## Calculated volume per atom, band gap and formation energy of crystals of space group Pm

The following table contains volume per atom, band gap and formation energy for 12 crystals of space group Pm. The values were calculated with SIESTA at the AM05 level.

| crystal | volume per atom (Å³) | band gap (eV) | formation energy (eV/atom) |
|---|---|---|---|
| Ti3NiSi4 | 13.64 | 0.000 | −0.67 |
| Ni2Pt2Si3Ge | 13.66 | 0.000 | −0.58 |
| Ta3NiSi4 | 14.27 | 0.000 | −0.44 |
| Na2PNO6 | 14.31 | 2.907 | −1.48 |
| Al2Ni4BiSb | 14.69 | 0.000 | −0.18 |
| K2PNO6 | 17.72 | 2.935 | −1.56 |
| Rb2PNO6 | 19.91 | 3.000 | −1.57 |
| Cs2PNO6 | 22.86 | 3.041 | −1.60 |
| Ga4SbAsP2 | 23.18 | 0.291 | −0.27 |
| SiGe5Sn2 | 25.85 | 0.000 | 0.07 |
| AlGa7Sb4As4 | 26.24 | 0.000 | −0.22 |
| Cs3TlPb4Br12 | 38.17 | 2.781 | −1.36 |

The highest formation energy in the table is found for SiGe5Sn2 (0.07 eV/atom), the lowest for Cs2PNO6 (−1.60 eV/atom). Where the formation energy is higher, the band gap is, as a rule, smaller. Against this trend, the band gap of Ga4SbAsP2 (0.291 eV) is larger than that of Ti3NiSi4 (0.000 eV), even though the formation energy of Ga4SbAsP2 (−0.27 eV/atom) is higher than that of Ti3NiSi4 (−0.67 eV/atom). The mean formation energy amounts to −1.55 eV/atom among the 4 crystals that contain nitrogen and to −0.46 eV/atom among the rest. A calculation with AM05 usually yields band gaps that are smaller than measured.